For 12 crystals that contain indium, minimum direct gap, density, shear modulus and elastic constant C33 were calculated with PBE+D3(BJ) using CP2K 2026.2. The results are given below.

```
crystal	structure	minimum direct gap (eV)	density (g/cm³)	shear modulus (GPa)	C33 (GPa)
AlIn2As3	I-4m2	0.25	4.991	29.8	84.0
GaInAsP	R3m	0.27	4.930	35.8	133.2
GaInSe2	R3m	0.32	5.251	16.5	27.9
GaInSe2	P6_3mc	0.37	5.228	18.5	61.7
InAlSb2	P-4m2	0.51	4.971	24.3	67.8
LaInTe3	P3m1	0.55	5.635	11.0	46.1
InP	wurtzite	0.60	4.694	30.5	127.3
GaInS2	R3m	0.91	4.344	21.0	44.6
InAlN2	P-4m2	1.13	5.446	78.6	218.6
AlInS3	P6_3/mmc	1.13	3.849	32.6	163.9
GaInO3	P6_3/mmc	1.52	6.460	72.3	264.1
AlInP2	R3m	1.56	3.698	38.4	145.9
```

Of all entries, InAlN2 has the highest shear modulus, 78.6 GPa, and LaInTe3 the lowest, 11.0 GPa. On the whole, elastic constant C33 follows shear modulus. Entries with a higher shear modulus mostly show a higher elastic constant C33. Compare GaInAsP (shear modulus 35.8 GPa, elastic constant C33 133.2 GPa) with AlInS3 (shear modulus 32.6 GPa, elastic constant C33 163.9 GPa). Here the crystal with the higher shear modulus has the lower elastic constant C33.